Calculated here with PBE in GPAW: net spin moment per atom, degree of spin polarisation near the Fermi level and Fermi velocity of 13 crystals of two elements, one row per crystal. Structures were relaxed beforehand with PBEsol. The mean atomic mass follows from the formula alone and is not an output of the runs.

| crystal | mean atomic mass (u) | net moment per atom (μB) | degree of spin polarisation (%) | mean Fermi velocity (×10⁵ m/s) |
|---|---|---|---|---|
| FePt (R-3m) | 125.46 | 1.57 | 50.1 | 4.5 |
| CoPt (P4/mmm) | 127.01 | 1.09 | 62.6 | 3.9 |
| MnAu3 (Cmmm) | 161.46 | 1.06 | 28.5 | 5.9 |
| FeMo (Cmme) | 75.90 | 1.05 | 2.4 | 4.4 |
| CoCu (P-3m1) | 61.24 | 0.79 | 45.6 | 4.6 |
| CoCu (NiAs type) | 61.24 | 0.77 | 65.1 | 3.2 |
| Ni3Pd (Cmmm) | 70.62 | 0.57 | 78.7 | 2.5 |
| Ni2Pd (Immm) | 74.60 | 0.55 | 80.7 | 2.5 |
| CoAg3 (Pmmm) | 95.64 | 0.42 | 69.9 | 2.9 |
| Ni3Cu (Cmmm) | 59.91 | 0.34 | 64.2 | 2.4 |
| VC (WC type) | 31.48 | 0.23 | 9.1 | 2.5 |
| GaNi3 (Cu3Au type) | 61.45 | 0.18 | 39.9 | 2.4 |
| CoRu3 (Pmm2) | 90.54 | 0.10 | 2.0 | 3.9 |

There is a general tendency for a higher Fermi velocity to come with a larger net spin moment per atom. Compared with Ni3Pd, CoRu3 has a higher Fermi velocity, 3.9 ×10⁵ m/s against 2.5 ×10⁵ m/s, and nevertheless a smaller net spin moment per atom, 0.10 μB against 0.57 μB.